The following table collects calculated values of the effective electron mass and density for 6 crystals of space group I4/mcm. Each value was obtained with PBEsol, as implemented in the unnamed code.

| crystal | electron mass (mₑ) | density (g/cm³) |
|---|---|---|
| LuTlTe2 | 0.256 | 8.142 |
| Ba3SnO5 | 0.422 | 6.284 |
| SrTaNO2 | 0.450 | 8.175 |
| YAlO3 | 0.630 | 5.451 |
| RbLuTe2 | 0.844 | 5.795 |
| KLuTe2 | 0.976 | 5.626 |

The effective electron mass and the density tend to move in opposite directions. SrTaNO2 and LuTlTe2 run against this tendency. SrTaNO2 has the larger effective electron mass (0.450 mₑ against 0.256 mₑ), yet its density is higher (8.175 g/cm³ against 8.142 g/cm³). The density ranges from 5.451 g/cm³ for YAlO3 to 8.175 g/cm³ for SrTaNO2.